Crystals of space group C2/m that contain germanium: volume per atom and band gap

I ran r2SCAN+rVV10 calculations in the unnamed code for 7 crystals of space group C2/m that contain germanium. The table gives their volume per atom and band gap. The mean atomic mass is not a result of the calculations. It follows from the formula.

```
crystal,mean atomic mass (u),volume per atom (Å³),band gap (eV)
Ta8Nb2Ge5,133.10,17.98,0.000
SiGePb,102.64,26.70,0.000
GePb3Se4,126.26,30.05,0.203
GeSnBi4Te8,146.29,33.35,0.719
PdGeS3,55.05,21.40,1.324
GeSn3O8,46.40,11.27,1.815
In2Ge2O7,44.26,12.86,2.767
```

Band gap and mean atomic mass mostly move in opposite directions. Where the band gap is larger, the mean atomic mass is usually lower. Against this, GeSnBi4Te8 has a larger band gap than SiGePb (0.719 eV against 0.000 eV). Its mean atomic mass, 146.29 u, is higher than that of SiGePb, 102.64 u.